The table below lists the electronic permittivity and band gap of 9 crystals that contain magnesium, calculated with PBEsol in Quantum ESPRESSO. Structural relaxation preceded these calculations and was performed with PBE. The mean atomic mass follows from the chemical formula, so it does not depend on the calculations.

```
crystal	structure	electronic relative permittivity	band gap (eV)	mean atomic mass (u)
MgF2	rutile	2.031	6.702	20.8
Na2MgC2O6	R-3	2.525	4.398	17.3
MgO	rock salt	3.272	4.385	20.2
Mg3ZnO4	P-43m	3.447	2.569	25.3
MgSe	zinc blende	4.783	2.403	51.6
Mg4ZrN4	P-43m	5.948	2.387	27.2
MgTe	zinc blende	5.637	2.217	76.0
Mg3ZnO4	Pm-3m	3.833	2.081	25.3
Mg2TeSe	P-4m2	5.287	1.819	63.8
```

Of all entries, Mg4ZrN4 shows the highest electronic permittivity and MgF2 the lowest, with values of 5.948 and 2.031. The mean atomic mass and the electronic permittivity tend to rise together: where the mean atomic mass is higher, the electronic permittivity is mostly higher too. The trend does not hold for Mg2TeSe and Mg4ZrN4. Although the mean atomic mass of Mg2TeSe is higher, at 63.8 u compared with 27.2 u, its electronic permittivity is lower: 5.287 against 5.948. Of the crystals in the table, 4 contain oxygen. Their mean electronic permittivity is 3.269, against 4.737 for the others.